Below are band gap and effective electron mass for 20 crystals that contain gallium. The values were computed with PBE, using GPAW. The crystal structures were relaxed beforehand with PBEsol. Mean atomic mass: from the formula, not from the calculations.

```json
[
  {"crystal": "YAlGa2P4", "structure": "Pm", "band gap (eV)": 0.9, "mean atomic mass (u)": 47.40, "electron mass (mₑ)": 0.12},
  {"crystal": "Al3Ga2InAs3P3", "structure": "P1", "band gap (eV)": 1.2, "mean atomic mass (u)": 54.41, "electron mass (mₑ)": 0.12},
  {"crystal": "Ga6Sb2AsP3", "structure": "P1", "band gap (eV)": 0.6, "mean atomic mass (u)": 69.14, "electron mass (mₑ)": 0.06},
  {"crystal": "Ga4SeS3", "structure": "Pm", "band gap (eV)": 1.7, "mean atomic mass (u)": 56.76, "electron mass (mₑ)": 0.37},
  {"crystal": "Ga5As2P3", "structure": "Imm2", "band gap (eV)": 1.3, "mean atomic mass (u)": 59.14, "electron mass (mₑ)": 0.08},
  {"crystal": "YGaN2", "structure": "P-4m2", "band gap (eV)": 0.4, "mean atomic mass (u)": 46.66, "electron mass (mₑ)": 0.22},
  {"crystal": "LuGa2InO6", "structure": "Cm", "band gap (eV)": 2.0, "mean atomic mass (u)": 52.52, "electron mass (mₑ)": 0.25},
  {"crystal": "Al2GaSb3", "structure": "I-4m2", "band gap (eV)": 0.8, "mean atomic mass (u)": 81.49, "electron mass (mₑ)": 0.08},
  {"crystal": "Sc5GaN6", "structure": "P-6m2", "band gap (eV)": 1.0, "mean atomic mass (u)": 31.55, "electron mass (mₑ)": 0.53},
  {"crystal": "AlGa2BN4", "structure": "Pm", "band gap (eV)": 2.6, "mean atomic mass (u)": 29.16, "electron mass (mₑ)": 0.36},
  {"crystal": "AlGa2As2P", "structure": "I-4m2", "band gap (eV)": 1.4, "mean atomic mass (u)": 57.87, "electron mass (mₑ)": 0.09},
  {"crystal": "Al3GaO6", "structure": "Cm", "band gap (eV)": 3.9, "mean atomic mass (u)": 24.67, "electron mass (mₑ)": 0.35},
  {"crystal": "AlGa2InO6", "structure": "R3", "band gap (eV)": 2.7, "mean atomic mass (u)": 37.72, "electron mass (mₑ)": 0.25},
  {"crystal": "Y2AlGaN4", "structure": "Cm", "band gap (eV)": 1.4, "mean atomic mass (u)": 41.32, "electron mass (mₑ)": 0.20},
  {"crystal": "YMgGaSnN4", "structure": "Pm", "band gap (eV)": 0.9, "mean atomic mass (u)": 44.71, "electron mass (mₑ)": 0.18},
  {"crystal": "ScGaN2", "structure": "R3m", "band gap (eV)": 2.3, "mean atomic mass (u)": 35.67, "electron mass (mₑ)": 0.22},
  {"crystal": "Ga6AsN5", "structure": "P31m", "band gap (eV)": 1.0, "mean atomic mass (u)": 46.94, "electron mass (mₑ)": 0.13},
  {"crystal": "Sc3GaIn2N6", "structure": "P2/m", "band gap (eV)": 1.4, "mean atomic mass (u)": 43.19, "electron mass (mₑ)": 0.51},
  {"crystal": "Al2Ga3N5", "structure": "Imm2", "band gap (eV)": 2.7, "mean atomic mass (u)": 33.32, "electron mass (mₑ)": 0.23},
  {"crystal": "AlGaCu2Se4", "structure": "I-4", "band gap (eV)": 0.5, "mean atomic mass (u)": 67.46, "electron mass (mₑ)": 0.08}
]
```

In most cases, the higher the mean atomic mass, the smaller the effective electron mass. One exception: Ga4SeS3, with mean atomic mass 56.76 u, has an effective electron mass of 0.37 mₑ, while Y2AlGaN4, with mean atomic mass 41.32 u, has 0.20 mₑ. So Ga4SeS3 has the higher mean atomic mass but its effective electron mass is larger. With PBE, calculated band gaps usually fall below measurement.